For 6 films that contain arsenic, the following table gives the minimum direct gap and electron affinity. These values come from calculations with LDA, carried out in SIESTA. Before these calculations, the crystal structures had been relaxed with a different method, namely HSE06.

```
crystal          crystal structure    film  minimum direct gap (eV)  electron affinity (eV)
SrMg2As2(10-11)              P-3m1   6.8 Å                    1.602                    2.30
GaAlAs2(110)                 I-42d  10.0 Å                    1.233                    4.42
ZnInAsSe(11-20)                R3m   8.3 Å                    1.326                    4.12
Al2BAs3(010)                  Imm2  22.8 Å                    0.836                    4.13
BaMg2As2(11-20)              P-3m1   6.7 Å                    0.930                    3.07
ZnInAsTe(11-20)                R3m   6.4 Å                    0.790                    4.43
```

The minimum direct gap ranges from 0.790 eV for ZnInAsTe(11-20) up to 1.602 eV for SrMg2As2(10-11), so these two crystals mark the smallest and the largest minimum direct gap in the table. A general trend links the two properties, in that a larger electron affinity usually comes with a smaller minimum direct gap.

Compare GaAlAs2(110) with Al2BAs3(010): GaAlAs2(110) has the larger electron affinity, 4.42 eV against 4.13 eV, while its minimum direct gap of 1.233 eV is larger than the 0.836 eV of Al2BAs3(010). Although ZnInAsSe(11-20) and Al2BAs3(010) hardly differ in electron affinity (4.12 eV and 4.13 eV), they are clearly apart in minimum direct gap, the values being 1.326 eV for ZnInAsSe(11-20) and 0.836 eV for Al2BAs3(010).